Here you'll find 13 crystals that contain copper. For each, the elastic constant C12, elastic constant C11, volume per atom and Grüneisen parameter were calculated with PET-OMAD-S in UPET.

| crystal | structure | C12 (GPa) | C11 (GPa) | volume per atom (Å³) | Grüneisen parameter at 300 K |
|---|---|---|---|---|---|
| Cu2Au | cubic Laves | 140.09 | 199.76 | 13.11 | 2.94 |
| HfAlCu2 | Heusler | 116.32 | 167.54 | 14.45 | 1.85 |
| Al2NiCu | R3m | 89.85 | 166.59 | 13.03 | 2.19 |
| SrCuP | P6_3/mmc | 36.05 | 157.69 | 20.07 | 1.01 |
| Al2CuAg | P-6m2 | 81.60 | 144.72 | 14.75 | 2.54 |
| ScInCu2 | Heusler | 85.58 | 132.48 | 15.75 | 2.01 |
| CuAuSn | I4/mmm | 79.93 | 132.27 | 17.68 | 2.60 |
| Al3Cu | I4/mmm | 77.71 | 130.08 | 14.76 | 1.52 |
| MgCuSb | half-Heusler | 50.00 | 104.92 | 19.48 | 1.79 |
| CuGeP2 | I-42d | 89.82 | 103.73 | 18.33 | 0.62 |
| TlCu2S2 | I4/mmm | 31.70 | 89.24 | 18.29 | 1.66 |
| CuInS2 | I-42d | 63.51 | 87.97 | 20.77 | 0.65 |
| CuBr | wurtzite | 48.98 | 66.23 | 21.80 | 1.70 |

The volume per atom ranges from 13.03 Å³ for Al2NiCu up to 21.80 Å³ for CuBr. There is a general tendency here: the elastic constant C11 is mostly lower where the volume per atom is larger. SrCuP and Al3Cu go against the trend. With 20.07 Å³ against 14.76 Å³, SrCuP has the larger volume per atom, yet its elastic constant C11 of 157.69 GPa is higher than the 130.08 GPa of Al3Cu. MgCuSb and TlCu2S2 also go against the trend. MgCuSb has the larger volume per atom (19.48 Å³ against 18.29 Å³), yet its elastic constant C11 is higher (104.92 GPa against 89.24 GPa). The 4 crystals that contain aluminium have a mean volume per atom of 14.25 Å³, the others one of 18.36 Å³.